### Calculated mean nearest-neighbour distance and minimum optical phonon frequency for crystals that contain molybdenum

The table lists mean nearest-neighbour distance and minimum optical phonon frequency for 11 crystals that contain molybdenum, calculated with PET-OMAD-S in UPET 0.3.1. Mean atomic masses follow from the chemical formulas and are not results of the calculations.

| crystal | structure | mean atomic mass (u) | mean nearest-neighbour distance (Å) | min. optical phonon at Γ (cm⁻¹) |
|---|---|---|---|---|
| Ta2CdMo | Heusler | 142.56 | 2.82 | 101 |
| HfMoSi | Ima2 | 100.84 | 2.61 | 109 |
| HfTiMo2C4 | C2/m | 58.29 | 2.14 | 124 |
| Mo2SiC | P-6m2 | 58.00 | 2.28 | 198 |
| MoN | NiAs type | 54.98 | 2.16 | 175 |
| ZrNb2MoN4 | P-6m2 | 53.63 | 2.17 | 116 |
| ZrMoCN | P4/mmm | 53.30 | 2.20 | 61 |
| Al8CuRuMo2 | Pmm2 | 47.70 | 2.56 | 39 |
| TiAlMoC | P-6m2 | 45.70 | 2.27 | 86 |
| TiMoN2 | R3m | 42.96 | 1.93 | 109 |
| LiMoS2 | R-3m | 41.75 | 2.46 | 215 |

Of the crystals listed, LiMoS2 has the highest minimum optical phonon frequency (215 cm⁻¹) and Al8CuRuMo2 the lowest minimum optical phonon frequency (39 cm⁻¹). The minimum optical phonon frequency and the mean nearest-neighbour distance show no clear relation in this table.